Calculated with PET-OMat-S in UPET: volume per atom, formation energy and density of 12 crystals that contain tellurium. Unlike the other columns, the mean atomic mass needs no calculation. The formula fixes it.

| crystal | structure | volume per atom (Å³) | mean atomic mass (u) | formation energy (eV/atom) | density (g/cm³) |
|---|---|---|---|---|---|
| RuMoTe2Se2 | P2/m | 21.764 | 102 | −0.21 | 7.8 |
| MnZnCdTe3 | Imm2 | 32.479 | 103 | −0.35 | 5.2 |
| Zn6Te5S | Cm | 27.900 | 89 | −0.50 | 5.3 |
| Mg4TeSeS2 | P-4m2 | 26.593 | 46 | −1.21 | 2.9 |
| CuAgAs2Te2 | Pmn2_1 | 27.490 | 96 | −0.02 | 5.8 |
| MnCdTe2 | P4/mmm | 26.877 | 106 | −0.15 | 6.5 |
| ZnIn2Te3Se | Cm | 33.744 | 108 | −0.44 | 5.3 |
| Cd5TeSe2S2 | R-3m | 23.487 | 91 | −0.43 | 6.4 |
| InCuTeS | Cc | 26.046 | 85 | −0.37 | 5.4 |
| Sc2GeTe4 | Cccm | 29.593 | 96 | −0.81 | 5.4 |
| MnCoTe2S2 | Pm | 17.793 | 72 | −0.29 | 6.7 |
| Zn3PbTe2SeS | Cm | 28.207 | 96 | −0.47 | 5.7 |

RuMoTe2Se2 has the highest density in the table, 7.8 g/cm³. Mg4TeSeS2 has the lowest, 2.9 g/cm³. Mostly, the formation energy is higher in crystals whose density is higher. Zn3PbTe2SeS and MnZnCdTe3 go against this. Zn3PbTe2SeS has the higher density (5.7 g/cm³ against 5.2 g/cm³), yet its formation energy is lower: −0.47 eV/atom against −0.35 eV/atom. The same break shows for MnCoTe2S2 against CuAgAs2Te2. With the higher density, 6.7 g/cm³ against 5.8 g/cm³, MnCoTe2S2 still has a formation energy that is lower, −0.29 eV/atom against −0.02 eV/atom.